**Band gap, ionisation energy and electron affinity of single layers**

Each row holds one of 10 single layers, together with its band gap, ionisation energy and electron affinity. The values come from PBEsol+D3(BJ) calculations run in GPAW. The geometries come from an earlier relaxation with r2SCAN+D3(BJ).

\begin{tabular}{lrrr}
\hline
crystal & band gap (eV) & ionisation energy (eV) & electron affinity (eV) \\
\hline
AsPO4 & 4.429 & 8.280 & 3.85 \\
SnS2 & 1.560 & 6.785 & 5.23 \\
Bi2Se3 & 0.863 & 5.772 & 4.91 \\
SbAsO4 & 3.783 & 6.486 & 2.70 \\
AuBr & 1.982 & 5.324 & 3.34 \\
CdI2 & 2.410 & 6.333 & 3.92 \\
Bi2Te3 & 0.915 & 5.416 & 4.50 \\
MgZnI4 & 2.310 & 6.260 & 3.95 \\
CdCl2 & 4.054 & 8.019 & 3.96 \\
InSe & 1.546 & 5.973 & 4.43 \\
\hline
\end{tabular}

Of all entries, AsPO4 has the highest ionisation energy (8.280 eV) and AuBr the lowest (5.324 eV). Crystals with a larger band gap mostly have a higher ionisation energy as well, though the rule does not hold for every pair. Against this tendency, AuBr has a larger band gap than Bi2Se3 (1.982 eV against 0.863 eV) but a lower ionisation energy (5.324 eV against 5.772 eV).